CP2K 2026.2 calculations with LDA give the formation energy, minimum direct gap and volume per atom listed here for 7 crystals of three elements. Mean atomic mass is fixed by the formula, so it is not a result of these calculations.

| crystal | mean atomic mass (u) | formation energy (eV/atom) | minimum direct gap (eV) | volume per atom (Å³) |
|---|---|---|---|---|
| ScSbSe3 (Pnma) | 80.7 | -0.96 | 1.0 | 22.8 |
| In3Br2Cl (P-6m2) | 90.0 | -0.84 | 0.9 | 30.8 |
| Sc4GaN5 (C2/m) | 32.0 | -1.96 | 1.2 | 10.6 |
| ScAlN2 (P3m1) | 25.0 | -1.83 | 3.3 | 11.9 |
| MgZnO2 (P4/mmm) | 30.4 | -2.21 | 3.0 | 9.4 |
| MgTiO3 (R-3) | 24.0 | -3.24 | 3.7 | 10.0 |
| Ga2In3P5 (R3m) | 63.9 | -0.27 | 0.5 | 22.8 |

A higher formation energy is mostly found in crystals whose volume per atom is larger. In3Br2Cl does not fit this trend. Its volume per atom is larger than that of Ga2In3P5 (30.8 Å³ against 22.8 Å³), yet its formation energy is lower (-0.84 eV/atom against -0.27 eV/atom). Of all crystals here, Ga2In3P5 has the highest formation energy and MgTiO3 the lowest.